Calculations with r2SCAN in VASP gave the mean nearest-neighbour distance, band gap and density of 8 crystals that contain antimony shown in the table.

```
crystal                mean nearest-neighbour distance (Å)  band gap (eV)  density (g/cm³)
PdSbTe (P2_13)                                      2.7296           0.00            8.185
Al2Ga3Sb4As (Cm)                                    2.5846           0.99            4.936
RhSbS (P2_13)                                       2.4811           1.10            7.638
NbRuSb (half-Heusler)                               2.6683           0.56            8.962
SrSbP (P4/nmm)                                      2.6570           0.00            4.578
GaInSbAs (Ima2)                                     2.5870           0.00            5.510
Cu2Sb (P4/nmm)                                      2.5935           0.00            8.519
Ga3Sb2As5 (Imm2)                                    2.4872           0.77            4.959
```

The data show a general tendency for mean nearest-neighbour distance to fall as band gap rises. NbRuSb and GaInSbAs do not follow this tendency. The band gap of NbRuSb is larger (0.56 eV vs. 0.00 eV), yet its mean nearest-neighbour distance is larger than that of GaInSbAs (2.6683 Å vs. 2.5870 Å).